**Computed surface energy, ionisation energy, mean nearest-neighbour distance and band gap in films with (11-20) faces**

I ran r2SCAN calculations in VASP 6.6.1 for 19 films with (11-20) faces, and the table gives the resulting surface energy, ionisation energy, mean nearest-neighbour distance and band gap.

\begin{tabular}{lrrrrrr}
\hline
crystal & crystal structure & film & surface energy (J/m²) & ionisation energy (eV) & mean nearest-neighbour distance (Å) & band gap (eV) \\
\hline
NaCrS2(11-20) & R-3m & 5.3 Å & 1.081 & 4.1 & 2.41 & 0.150 \\
SrZrO2(11-20) & R3m & 7.3 Å & 0.517 & 2.6 & 2.10 & 0.161 \\
Ga2BAs3(11-20) & P3m1 & 5.8 Å & 0.657 & 5.2 & 2.25 & 0.284 \\
InAlSb2(11-20) & R3m & 6.7 Å & 0.551 & 5.0 & 2.71 & 0.364 \\
Ga2AsN(11-20) & R3m & 7.2 Å & 0.253 & 5.2 & 2.04 & 0.802 \\
CdO(11-20) & wurtzite & 7.3 Å & 0.946 & 6.0 & 2.14 & 0.992 \\
Ga5Sb2As2P(11-20) & R3m & 8.2 Å & 0.559 & 5.1 & 2.47 & 1.127 \\
AlInSbP(11-20) & R3m & 8.6 Å & 0.632 & 5.3 & 2.47 & 1.391 \\
In2AsP(11-20) & P3m1 & 6.3 Å & 0.609 & 5.6 & 2.56 & 1.423 \\
MgHgSe2(11-20) & R3m & 10.7 Å & 0.354 & 5.9 & 2.56 & 1.482 \\
ZnHgTeSe(11-20) & R3m & 6.4 Å & 0.169 & 5.5 & 2.55 & 1.488 \\
Cd4Te2SeS(11-20) & R3m & 11.0 Å & 0.261 & 5.7 & 2.65 & 1.579 \\
MgHgTe2(11-20) & R3m & 9.2 Å & 0.258 & 5.6 & 2.76 & 1.641 \\
Al4PN3(11-20) & P3m1 & 4.9 Å & 1.358 & 5.2 & 1.89 & 1.871 \\
HgCdTe2(11-20) & R3m & 4.7 Å & 0.174 & 5.4 & 2.76 & 1.899 \\
CdSe(11-20) & wurtzite & 6.4 Å & 0.351 & 6.1 & 2.60 & 2.162 \\
GaBN2(11-20) & P3m1 & 7.2 Å & 0.690 & 5.4 & 1.60 & 2.397 \\
AlBN2(11-20) & P3m1 & 10.0 Å & 1.059 & 5.2 & 1.60 & 3.082 \\
ScAlO3(11-20) & R3c & 10.1 Å & 1.710 & 6.9 & 1.90 & 4.428 \\
\hline
\end{tabular}

ScAlO3(11-20) had the highest surface energy in the table (1.710 J/m²), and ZnHgTeSe(11-20) had the lowest surface energy (0.169 J/m²). There was a general tendency for a higher surface energy to go with a smaller mean nearest-neighbour distance. This did not hold for In2AsP(11-20) compared with Ga2AsN(11-20). With a higher surface energy of 0.609 J/m² against 0.253 J/m², In2AsP(11-20) still had a larger mean nearest-neighbour distance, 2.56 Å against 2.04 Å. Ga2AsN(11-20) and MgHgTe2(11-20) had nearly the same surface energy (0.253 J/m² and 0.258 J/m²) but clearly different mean nearest-neighbour distance: 2.04 Å against 2.76 Å.